Using the unnamed code and r2SCAN, we obtained the mean nearest-neighbour distance and density of states near the Fermi level of 13 films that contain titanium, listed in the table that follows.

```
crystal            crystal structure                    film  mean nearest-neighbour distance (Å)  DOS within 0.2 eV of the Fermi level (states/eV per atom)
TiIrO4(010)                     Cmmm                   6.4 Å                                 1.90                                                        0.6
TiNbO4(010)                     Cmmm                  13.4 Å                                 1.94                                                        0.6
Ti2N(001)                     rutile                   7.6 Å                                 2.00                                                        0.9
TiNb3C2N2(11-20)               P-6m2                   4.6 Å                                 2.02                                                        0.8
Ti3Ta2AlC3(11-20)                  –  9 Å, Al at the surface                                 2.07                                                        0.5
TiS(10-10)                 NiAs type                   8.5 Å                                 2.38                                                        1.1
TiNbSi4(010)                    Amm2                   3.5 Å                                 2.43                                                        0.7
TiTaSi4(100)                    Amm2                   3.5 Å                                 2.44                                                        0.7
TiSe(001)                       Pnma                  12.5 Å                                 2.54                                                        0.7
Ti3In3Ir2(10-10)               P-62m                  12.6 Å                                 2.67                                                        0.5
Ti3Al2Mo(10-10)                P-3m1                  11.6 Å                                 2.67                                                        0.6
TiGa3(111)                Cu3Au type                   9.1 Å                                 2.70                                                        0.3
Ti3Sn(10-11)                P6_3/mmc                  10.3 Å                                 2.76                                                        1.2
```

Knowing the density of states near the Fermi level of a crystal in this set says little about its mean nearest-neighbour distance. Looking at the density of states near the Fermi level, the largest value belongs to Ti3Sn(10-11) (1.2 states/eV per atom) and the smallest to TiGa3(111) (0.3 states/eV per atom).